The 10 point defects in crystals that contain carbon in the table come with their defect formation energy and maximum shift of a host atom. These are SevenNet-0 results from SevenNet 0.13.0.

```
crystal  crystal structure                                                                     defect  defect formation energy (eV)  max. shift of a host atom (Å)
Nb2CS             P6_3/mmc                                                C vacancy, cell of 31 atoms                          1.04                            0.1
Si10SnC                 Cm                                Si vacancy (site 7 of 10), cell of 23 atoms                          1.50                            1.8
TaNbC2                R-3m                                               Ta vacancy, cell of 27 atoms                          3.51                            0.1
TiWC2                 R-3m                                                W vacancy, cell of 27 atoms                          3.03                            0.1
Hf3CN2              I4/mmm                                          N-on-C antisite, cell of 30 atoms                         −1.47                            0.0
SiSnC2                P3m1                                 Sn vacancy (site 3 of 3), cell of 35 atoms                          5.12                            0.0
Ti4C3N               Pm-3m                                           C interstitial, cell of 33 atoms                          3.03                            0.4
TiSiC2                P3m1                                 Ti vacancy (site 2 of 4), cell of 47 atoms                          7.23                            0.1
BC2N                P222_1  N interstitial, −0.8% biaxial strain in the (010) plane, cell of 65 atoms                          5.13                            0.6
SiCO4               C222_1                                           O interstitial, cell of 25 atoms                          2.07                            0.7
```

In these crystals, maximum shift of a host atom and defect formation energy do not appear to be related in any clear way.

The defects are neutral. Their energies are for atoms exchanged with the pure elements.